This table collects 12 crystals of three elements. Their effective hole mass and minimum direct gap were calculated with SIESTA at the PBEsol level. The structures used here were relaxed beforehand with r2SCAN. Keep in mind that the mean atomic mass comes from the chemical formula, not from the calculations.

| crystal | structure | hole mass (mₑ) | mean atomic mass (u) | minimum direct gap (eV) |
|---|---|---|---|---|
| HgPb3Se4 | R-3m | 0.375 | 142.26 | 0.502 |
| TaBiO4 | P-4m2 | 0.781 | 75.65 | 1.317 |
| GaAlAs2 | P3m1 | 0.167 | 61.64 | 1.000 |
| Ta3VO10 | Pm | 2.291 | 53.84 | 1.537 |
| AlIn3N4 | Pm | 0.199 | 53.43 | 0.442 |
| HfTiO4 | P2_12_12 | 2.151 | 48.39 | 2.670 |
| VCoSi | half-Heusler | 0.688 | 45.99 | 1.042 |
| TaVO5 | P2_1/m | 2.310 | 44.56 | 1.700 |
| Nb8Ag2O21 | C2/m | 2.376 | 41.77 | 1.752 |
| YGaO3 | Pnma | 1.129 | 41.33 | 3.894 |
| ZrGeO4 | Pmmm | 2.014 | 37.98 | 0.792 |
| ZrTiO4 | Pmmm | 2.114 | 33.85 | 1.853 |

On the whole, effective hole mass and minimum direct gap rise together here: a larger effective hole mass usually comes with a larger minimum direct gap. The trend does not hold for Ta3VO10 and YGaO3. Ta3VO10 has a larger effective hole mass than YGaO3 (2.291 mₑ and 1.129 mₑ). Its minimum direct gap of 1.537 eV is still smaller than the 3.894 eV of YGaO3.